**Calculated values of volume per atom and effective hole mass for a set of crystals that contain phosphorus**

For this table we calculated the volume per atom and effective hole mass of 14 crystals that contain phosphorus, using r2SCAN+rVV10 as implemented in VASP.

| crystal | structure | volume per atom (Å³) | hole mass (mₑ) |
|---|---|---|---|
| Al2Ga2Sb3P | Cmm2 | 26.5 | 0.2 |
| AgBiP2Se6 | R-3 | 25.7 | 1.5 |
| SnPS3 | R-3 | 24.0 | 0.7 |
| GaInAsP | P-4m2 | 23.9 | 0.1 |
| GaInAsP | Pmm2 | 23.9 | 0.1 |
| ZrPCl | P3m1 | 23.9 | 1.3 |
| MgSnP2S6 | C2 | 22.7 | 1.0 |
| Ga4As3P | Pc | 21.9 | 0.2 |
| NiPSe3 | R-3 | 21.4 | 1.2 |
| NiPS3 | C2/m | 18.4 | 1.0 |
| LiZnP | half-Heusler | 15.4 | 0.2 |
| GaB5P3N3 | Amm2 | 13.2 | 0.2 |
| Al3B5P2N6 | P3m1 | 13.1 | 0.1 |
| B4PN3 | Imm2 | 10.8 | 0.8 |

Knowing the volume per atom of a crystal here tells you little about its effective hole mass. Similar volume per atom does not guarantee similar effective hole mass: SnPS3 has 24.0 Å³ and 0.7 mₑ, while ZrPCl has 23.9 Å³ and 1.3 mₑ. Among the crystals in the table, Al2Ga2Sb3P has the largest volume per atom at 26.5 Å³, and B4PN3 has the smallest at 10.8 Å³. Grouping the rows helps here: the crystals that contain boron, 3 in all, have a mean volume per atom of 12.4 Å³, and the others have a mean of 22.5 Å³.